Calculated densities of states near the Fermi level for crystals that contain sulfur

Calculations with r2SCAN in GPAW gave the densities of states near the Fermi level listed here. The table holds 11 crystals that contain sulfur. These calculations start from structures relaxed with r2SCAN+D3(BJ). The mean atomic mass is not a calculated result. It follows from the formula.

| crystal | structure | DOS within 0.2 eV of the Fermi level (states/eV per atom) | mean atomic mass (u) |
|---|---|---|---|
| Pt3TeSe4S | Cm | 0.131 | 117.86 |
| Pt2TeSeS2 | P3m1 | 0.585 | 110.14 |
| ReMoS4 | Pm | 0.495 | 68.40 |
| TiSeS | P3m1 | 0.169 | 52.97 |
| ReMoSe2S2 | P-6m2 | 0.473 | 84.04 |
| NbWS4 | Cm | 0.406 | 67.50 |
| PtTeS | P3m1 | 0.225 | 118.25 |
| Sn2CS2 | I4/mmm | 0.260 | 62.71 |
| SnTeS | P6_3mc | 0.507 | 92.79 |
| ZrTeS2 | Pm | 0.036 | 70.74 |
| PdPtTeS | R3m | 0.527 | 115.29 |

Pt2TeSeS2 has the highest density of states near the Fermi level, at 0.585 states/eV per atom. ZrTeS2 has the lowest, at 0.036 states/eV per atom. In this table, mean atomic mass and density of states near the Fermi level show no clear relation.